Calculated shear modulus and maximum zone-centre phonon frequency without LO shift for crystals of space group Fmmm

Here are 9 crystals of space group Fmmm, and for each one we've got the shear modulus and maximum zone-centre phonon frequency without LO shift, computed with PET-OMat-S using UPET.

```
crystal       shear modulus (GPa)  max. phonon at Γ, no LO shift (cm⁻¹)
Fe3Ni2                         60                                   302
Mn2Fe3Pd7                      53                                   226
CrFe2                          95                                   280
Ba2CrCuF8                      14                                   461
Fe4Ni                          59                                   295
Mn2Fe3Co7                     112                                   284
TiTa2Al9                       83                                   372
MnFe3Co2Ni2                    60                                   297
Hf3Co4Ni2Si6                   87                                   509
```

There's no obvious trend connecting maximum zone-centre phonon frequency without LO shift with shear modulus in these data. The range of shear modulus runs from 14 GPa for Ba2CrCuF8 up to 112 GPa for Mn2Fe3Co7.